**Crystals that contain yttrium: band gaps**

For 10 crystals that contain yttrium we calculated the band gaps with B3LYP in the unnamed plane-wave code, and the table collects those values. Just so it's clear, the relaxation of the structures was done earlier, with PBEsol. The mean atomic mass isn't something we calculated. It follows directly from the formula.

```
crystal            band gap (eV)  mean atomic mass (u)
YSc3AlN5 (I4mm)              1.6                    32
YSc3GaN5 (I4mm)              1.6                    36
YSc3InN5 (I4mm)              1.7                    41
YScAlN3 (P3m1)               1.8                    34
YSc2AlN4 (Cm)                1.9                    33
Y2Al2InN5 (R3m)              2.1                    42
YScGaN3 (P3m1)               2.3                    41
YScInN3 (P3m1)               2.7                    48
YGaN2 (R-3m)                 3.1                    47
Cs2YAgBr6 (Fm-3m)            5.0                    94
```

So band gap and mean atomic mass tend to rise together, and a larger band gap generally means a higher mean atomic mass. If you compare YSc2AlN4 with YSc3GaN5, it goes against the trend. YSc2AlN4 has the larger band gap (1.9 eV against 1.6 eV), and still its mean atomic mass (33 u) is lower than that of YSc3GaN5 (36 u). Take the 7 crystals that contain scandium. Their mean band gap is 1.9 eV. For the remaining crystals it's 3.4 eV.

It is worth keeping in mind that some of these crystals exist only on paper. The calculations say nothing about whether each one can actually be made.